Crystals that contain platinum: densities of states near the Fermi level

We calculated the densities of states near the Fermi level of 19 crystals that contain platinum with LDA, using VASP 6.6.1. The results are shown in the table below. These calculations did not relax the structures themselves. The structures had already been relaxed with PBEsol. The column with the mean atomic mass is different from the others, because it depends only on the formula and not on any calculation.

```
crystal	structure	DOS within 0.2 eV of the Fermi level (states/eV per atom)	mean atomic mass (u)
CrPtTe2	P-3m1	0.67	125.57
PtMo3	Pm-3n	1.01	120.73
FeNi6Pt	Pmm2	1.28	75.39
Ti3PtSi4	Pm	0.64	56.38
ZrPtSi2	Pmn2_1	0.29	85.62
NiPt3Si2Ge2	Pm	0.27	105.67
Fe4Co3Pt	Im-3m	1.27	74.41
LaZnPt2	P4/mmm	0.42	148.61
Fe3Co3Pt2	Pmmm	1.23	91.81
Pt2SiGe	P2_1/m	0.25	122.72
CoPtSi4	P4/mmm	0.21	61.06
Al4Pt	Ccce	0.38	60.60
TiAl2Pt	Pmc2_1	0.76	74.23
Pd3PtTe4	P-3m1	0.50	128.09
Fe2NiPt	Pmmm	0.76	91.37
AuPt	R-3m	0.61	196.03
NiCu3Pt	R3m	0.77	88.88
TiPtSi4	R-3m	0.36	59.21
Fe3Pt	Cu3Au type	1.42	90.65
```

Among these crystals, the density of states near the Fermi level is highest for Fe3Pt, where it reaches 1.42 states/eV per atom. It is lowest for CoPtSi4, at 0.21 states/eV per atom. The mean atomic mass and the density of states near the Fermi level show no clear connection in these results.